**Birefringences of crystals of three elements**

For 11 crystals of three elements, the birefringences were computed at the PBE level with VASP. The results are collected in the table. Structural relaxation was carried out in advance with PBEsol. Mean atomic masses are obtained from the formulas alone and were not calculated.

| crystal | birefringence, extraordinary less ordinary index | mean atomic mass (u) |
|---|---|---|
| GeSiC2 (P3m1) | 0.082 | 31.18 |
| Cs2BrCl (P4/mmm) | 0.003 | 95.29 |
| SrCaF4 (P4/nmm) | 0.003 | 33.95 |
| TaCu3S4 (P-43m) | 0.000 | 62.48 |
| Na4Br3Cl (Pm-3m) | 0.000 | 45.89 |
| Na4BrCl3 (Pm-3m) | 0.000 | 34.78 |
| KMgF3 (cubic perovskite) | 0.000 | 24.08 |
| Na2BrCl (P4/mmm) | -0.003 | 40.33 |
| Na2PdH4 (I4/mmm) | -0.029 | 22.35 |
| YInO3 (R3c) | -0.055 | 50.34 |
| PbClF (P4/nmm) | -0.130 | 87.22 |

The mean atomic mass and the birefringence do not appear to be related in any clear way here. Of all entries, the birefringence is highest for GeSiC2 (0.082) and lowest for PbClF (-0.130).